# Table of density of states near the Fermi level, maximum atomic spin moment and volume per atom for crystals of two elements

Calculations with PBEsol, performed in the unnamed code, yield the density of states near the Fermi level, maximum atomic spin moment and volume per atom of the 11 crystals of two elements listed below.

```json
[
  {"crystal": "FeNi3", "structure": "I4/mmm", "DOS within 0.2 eV of the Fermi level (states/eV per atom)": 0.985, "max. spin moment of an atom (μB)": 2.747, "volume per atom (Å³)": 10.593},
  {"crystal": "Mn3Ga", "structure": "Fm-3m", "DOS within 0.2 eV of the Fermi level (states/eV per atom)": 1.047, "max. spin moment of an atom (μB)": 2.479, "volume per atom (Å³)": 11.595},
  {"crystal": "Fe7Co", "structure": "Cmmm", "DOS within 0.2 eV of the Fermi level (states/eV per atom)": 0.879, "max. spin moment of an atom (μB)": 2.385, "volume per atom (Å³)": 10.942},
  {"crystal": "Fe2As", "structure": "P4/nmm", "DOS within 0.2 eV of the Fermi level (states/eV per atom)": 0.988, "max. spin moment of an atom (μB)": 2.165, "volume per atom (Å³)": 12.253},
  {"crystal": "Fe2Si", "structure": "P6_3/mmc", "DOS within 0.2 eV of the Fermi level (states/eV per atom)": 0.986, "max. spin moment of an atom (μB)": 2.027, "volume per atom (Å³)": 10.816},
  {"crystal": "Fe3Ge2", "structure": "P-6m2", "DOS within 0.2 eV of the Fermi level (states/eV per atom)": 0.773, "max. spin moment of an atom (μB)": 2.021, "volume per atom (Å³)": 12.986},
  {"crystal": "Ti3Sn", "structure": "Fm-3m", "DOS within 0.2 eV of the Fermi level (states/eV per atom)": 1.020, "max. spin moment of an atom (μB)": 0.803, "volume per atom (Å³)": 17.298},
  {"crystal": "ZrV", "structure": "Cmmm", "DOS within 0.2 eV of the Fermi level (states/eV per atom)": 1.781, "max. spin moment of an atom (μB)": 0.495, "volume per atom (Å³)": 17.323},
  {"crystal": "TiCu7", "structure": "Fm-3m", "DOS within 0.2 eV of the Fermi level (states/eV per atom)": 0.721, "max. spin moment of an atom (μB)": 0.473, "volume per atom (Å³)": 12.027},
  {"crystal": "VSe2", "structure": "rutile", "DOS within 0.2 eV of the Fermi level (states/eV per atom)": 0.860, "max. spin moment of an atom (μB)": 0.239, "volume per atom (Å³)": 19.535},
  {"crystal": "InNi3", "structure": "P6_3/mmc", "DOS within 0.2 eV of the Fermi level (states/eV per atom)": 1.108, "max. spin moment of an atom (μB)": 0.180, "volume per atom (Å³)": 12.502}
]
```

The density of states near the Fermi level gives no reliable indication of the volume per atom in this set. Of all crystals listed, ZrV has the highest density of states near the Fermi level (1.781 states/eV per atom) and TiCu7 the lowest (0.721 states/eV per atom).